Computed mean nearest-neighbour distance and density of states near the Fermi level for crystals of three elements

Using VASP at the PBE level, the mean nearest-neighbour distance and density of states near the Fermi level were worked out for 17 crystals of three elements, as the table shows. Unlike the other columns, the mean atomic mass required no calculation beyond the formula.

```
crystal	structure	mean nearest-neighbour distance (Å)	mean atomic mass (u)	DOS within 0.2 eV of the Fermi level (states/eV per atom)
Hg6AsP	P-6m2	2.944	163.7	0.42
Li2MgIn	Heusler	2.907	38.3	0.31
TiTaNb2	P4mm	2.843	103.7	1.66
Ti2ZnPd	P4/mmm	2.735	66.9	1.11
Nb2AgRu3	R-3m	2.716	99.5	1.64
Mo2GeSn	P3m1	2.629	95.8	0.41
YPt2Si2	P4/nmm	2.580	107.0	0.49
Al4AuPd	R-3m	2.565	68.6	0.34
Mn2ZnNi	P4/mmm	2.552	58.5	0.72
Al2Cu3Ir3	R-3m	2.543	102.7	0.67
NbCo6W	P-6m2	2.485	78.8	1.03
AuPtSi2	P2_1/m	2.405	112.1	0.31
ScZn3B	Pm-3m	2.287	50.4	0.65
ReWP4	Cm	2.274	82.3	0.34
W3MoN4	Pmm2	2.181	87.9	0.52
TiVC	R3m	2.049	36.9	0.89
Li4ReO4	I4/m	1.915	30.9	0.21
```

The highest density of states near the Fermi level belonged to TiTaNb2 (1.66 states/eV per atom), the lowest to Li4ReO4 (0.21 states/eV per atom). In this table, the density of states near the Fermi level and the mean nearest-neighbour distance showed no clear relation to each other. The 3 crystals that contain niobium had a mean density of states near the Fermi level of 1.44 states/eV per atom, the rest one of 0.53 states/eV per atom.